All values of density of states near the Fermi level and work function in this table come from LDA calculations performed with CP2K 2026.2 on 17 films with (100) faces that contain nickel. All crystal structures were relaxed beforehand with PBEsol.

| crystal | crystal structure | film | DOS within 0.2 eV of the Fermi level (states/eV per atom) | work function (eV) |
|---|---|---|---|---|
| InNi2Sb(100) | Pmn2_1 | 3.8 Å | 0.78 | 4.42 |
| CoNiSi4(100) | Pmmn | 7.5 Å | 0.42 | 5.16 |
| NiAs2(100) | Pnnm | 11.8 Å | 0.34 | 4.80 |
| GaNi2Sb(100) | Pmn2_1 | 5.4 Å | 0.67 | 4.82 |
| TiNiSi(100) | Pnma | 12.2 Å | 0.58 | 4.79 |
| Ni2Ag3(100) | C2/m | 3.8 Å | 1.27 | 4.85 |
| Al2Ni(100) | C2/m | 6.3 Å | 0.42 | 4.51 |
| Ni3Sn2(100) | Pnma | 14.1 Å | 0.71 | 4.70 |
| Ni4SiGe(100) | Pmn2_1 | 7.5 Å | 0.67 | 5.03 |
| CoNi2Si6(100) | Immm | 5.7 Å | 0.57 | 5.08 |
| CoNiB2(100) | Pmn2_1 | 4.5 Å | 0.64 | 5.48 |
| Ni2SiGe(100) | P2_1 | 13.8 Å | 0.40 | 4.64 |
| FeNi(100) | C2/m | 4.1 Å | 1.18 | 4.87 |
| MnGaNi2(100) | I4/mmm | 5.6 Å | 0.65 | 4.46 |
| Co2NiSi6(100) | Immm | 5.6 Å | 0.50 | 5.06 |
| ZrVNi4(100) | C2/m | 7.8 Å | 0.97 | 4.94 |
| NiGe(100) | Pnma | 8.0 Å | 0.56 | 4.65 |

With 1.27 states/eV per atom, Ni2Ag3(100) shows the highest density of states near the Fermi level in the table, while the lowest density of states near the Fermi level, 0.34 states/eV per atom, belongs to NiAs2(100). Comparing the density of states near the Fermi level with the work function across the table reveals no systematic trend.